The values in the table below are the minimum direct gaps of 13 crystals of three elements, calculated with PBE0 using PySCF 2.15.1. For the structures, I took the ones previously relaxed with r2SCAN. The mean atomic mass is listed only for reference, since it follows from the formula rather than from the calculations.

| crystal | minimum direct gap (eV) | mean atomic mass (u) |
|---|---|---|
| CsInSe (Cmcm) | 1.3 | 108.90 |
| Ba3AsN (Pm-3m) | 0.9 | 100.18 |
| GaInAs2 (P3m1) | 1.0 | 83.60 |
| Al4Sb3As (Amm2) | 1.8 | 68.52 |
| Al2SbAs (R3m) | 1.8 | 62.66 |
| PbTiO3 (cubic perovskite) | 3.5 | 60.61 |
| BaTiO3 (P4mm) | 4.4 | 46.64 |
| KNbS3 (R3m) | 2.8 | 45.64 |
| Ga4PN3 (P-43m) | 1.4 | 43.99 |
| GeSnO4 (F-43m) | 4.4 | 42.56 |
| YNbO4 (P-4m2) | 4.2 | 40.97 |
| TiGeO4 (F-43m) | 6.9 | 30.75 |
| AlBP2 (Pmn2_1) | 2.2 | 24.93 |

The mean atomic mass and the minimum direct gap broadly run against each other here, so that a higher mean atomic mass usually comes with a smaller minimum direct gap. BaTiO3 and AlBP2 go against the trend. With a mean atomic mass of 46.64 u, BaTiO3 lies above AlBP2 at 24.93 u, while its minimum direct gap is larger, at 4.4 eV against 2.2 eV.